### Crystals of two elements: Young's modulus and Debye temperature

For 8 crystals of two elements, I ran PET-OMat-S calculations in UPET and collected the Young's modulus and Debye temperature in the table below.

```
crystal  structure  Young's modulus (GPa)  elastic Debye temperature (K)
CoRh        P4/nmm                    284                          466.9
ZrO2        Pca2_1                    248                          594.6
Co7Ir         Fmmm                    236                          429.7
Ni2Mo3        C2/m                    235                          418.6
Pd3Ir         C2/c                    189                          302.9
LaN      rock salt                    165                          386.2
ThAl          Cmcm                     70                          202.2
Au7Mo        Fm-3m                     44                          121.9
```

There is a tendency for the Young's modulus to be higher where the Debye temperature is higher. ZrO2 and CoRh go against this: the Debye temperature of ZrO2 is higher (594.6 K against 466.9 K), yet its Young's modulus is lower (248 GPa against 284 GPa). ZrO2 has the highest Debye temperature in the table at 594.6 K, and Au7Mo the lowest Debye temperature at 121.9 K.